For 18 phosphorus-doped crystals, I calculated the change in volume per atom and substitution energy with PBEsol, using VASP. The values are collected below.

```
crystal    crystal structure                                                               defect  change in volume (%)  substitution energy (eV)
Al2SbAs                  R3m                                            P-doped, cell of 28 atoms                  -2.7                    -1.030
Al2InAs3                C222                                            P-doped, cell of 24 atoms                  -0.9                    -0.163
YAs                rock salt                                            P-doped, cell of 32 atoms                  -0.5                    -0.148
Si7Ge                  P-42m  P-doped, −2.25% biaxial strain in the (001) plane, cell of 32 atoms                  -0.3                    -0.077
NiSe2                   Pa-3                                            P-doped, cell of 24 atoms                  -1.1                    -0.024
Ga2SbAs                  R3m                                            P-doped, cell of 28 atoms                  -0.9                     0.009
Hf2Si3C5                P3m1                                            P-doped, cell of 30 atoms                   3.4                     0.012
RuSi                   P2_13                                            P-doped, cell of 32 atoms                   0.1                     0.533
Nb2CS               P6_3/mmc                                            P-doped, cell of 32 atoms                   2.8                     0.760
Cu2S                I4_1/amd  P-doped, +0.75% biaxial strain in the (001) plane, cell of 24 atoms                  -0.5                     0.778
Al2Se3                    R3                                            P-doped, cell of 40 atoms                  -0.9                     0.847
Cu2ZnSnS4              I-42m                                            P-doped, cell of 32 atoms                   0.1                     1.102
CdHg5SeS5               P3m1                                            P-doped, cell of 36 atoms                  -0.1                     1.274
ZrHfTiN3                P3m1                                            P-doped, cell of 24 atoms                   4.6                     3.159
Zr5HfN6                 Pmmm                                            P-doped, cell of 24 atoms                   4.3                     3.204
K2Se                  I4/mmm   P-doped, +1.5% biaxial strain in the (001) plane, cell of 24 atoms                  -0.2                     3.307
KLaTa2O6              P4/mmm                                            P-doped, cell of 30 atoms                   4.2                     5.672
C                   I4_1/amd     P-doped, −1% biaxial strain in the (001) plane, cell of 32 atoms                   2.6                     6.513
```

The highest substitution energy in the table belongs to P-doped C (6.513 eV), and the lowest to P-doped Al2SbAs (-1.030 eV). As a rule, though not without exceptions, a higher substitution energy goes together with a larger change in volume per atom in this table.

One departure from the trend: P-doped K2Se has a higher substitution energy than P-doped Hf2Si3C5 (3.307 eV versus 0.012 eV), while its change in volume per atom is smaller (-0.2 % versus 3.4 %). A comparison of P-doped Al2Se3 with P-doped Si7Ge also runs against the trend. With 0.847 eV against -0.077 eV, P-doped Al2Se3 has the higher substitution energy, but its change in volume per atom of -0.9 % is smaller than that of P-doped Si7Ge, which is -0.3 %.

For the defects, which are neutral, the energies are referenced to the pure elements as the source and sink of atoms.